Table of crystals of space group F-43m with computed minimum direct gaps

For 6 crystals of space group F-43m, we calculated minimum direct gaps with PBE+U as implemented in SIESTA, and the results are collected below. For the structures, we relied on a prior relaxation with PBEsol. The mean atomic mass column is not a result of the calculations but follows from the formula.

<table>
<tr><th>crystal</th><th>mean atomic mass (u)</th><th>minimum direct gap (eV)</th></tr>
<tr><td>MgZnCo4O8</td><td>32.39</td><td>1.9</td></tr>
<tr><td>MgZnIr4O8</td><td>70.47</td><td>0.8</td></tr>
<tr><td>Mg4SiSnO8</td><td>26.57</td><td>3.2</td></tr>
<tr><td>Mg4TiSnO8</td><td>27.98</td><td>3.1</td></tr>
<tr><td>Mg4ZrSnO8</td><td>31.08</td><td>2.7</td></tr>
<tr><td>MgZnRh4O8</td><td>44.95</td><td>0.9</td></tr>
</table>

Rank the crystals by minimum direct gap, turn the list around, and you have their ranking by mean atomic mass, exactly.